For 9 point defects in crystals that contain rhenium, the defect formation energy and density of states near the Fermi level were calculated with PBE using GPAW 26.7.0 and are given below.

```
crystal     crystal structure                                                               defect  defect formation energy (eV)  DOS within 0.4 eV of the Fermi level (states/eV per atom)
Re2PbO6                  R-3m                                     O interstitial, cell of 28 atoms                         −0.66                                                       0.31
ReWO6                  P4/mmm                            O vacancy (next to 2 W), cell of 31 atoms                          3.79                                                       0.27
ZrRe2                P6_3/mmc                           Re vacancy (site 1 of 2), cell of 35 atoms                          2.24                                                       0.90
Na2Re2AsP                P4mm  Re vacancy, +3% biaxial strain in the (001) plane, cell of 23 atoms                         −0.30                                                       0.54
NbReSi4                  C2/m                                  Re-on-Nb antisite, cell of 36 atoms                          0.94                                                       0.23
ReMo                     R-3m                                  Re-on-Mo antisite, cell of 32 atoms                         −0.79                                                       0.96
Re3MoTe4S4                R3m                   Mo-on-Te antisite (next to 3 Re), cell of 24 atoms                          3.04                                                       0.30
TaVRe2O8                 Cmmm                                         Re vacancy, cell of 23 atoms                          1.21                                                       0.38
TiTaRe2               Heusler                                         Ti vacancy, cell of 31 atoms                          5.64                                                       0.72
```

The data give no clear link between the defect formation energy and the density of states near the Fermi level. Crystals that contain oxygen, 3 in number, average 0.32 states/eV per atom in density of states near the Fermi level, while the rest average 0.61 states/eV per atom. Only neutral defects are treated, with energies computed for exchange of atoms with the pure elements.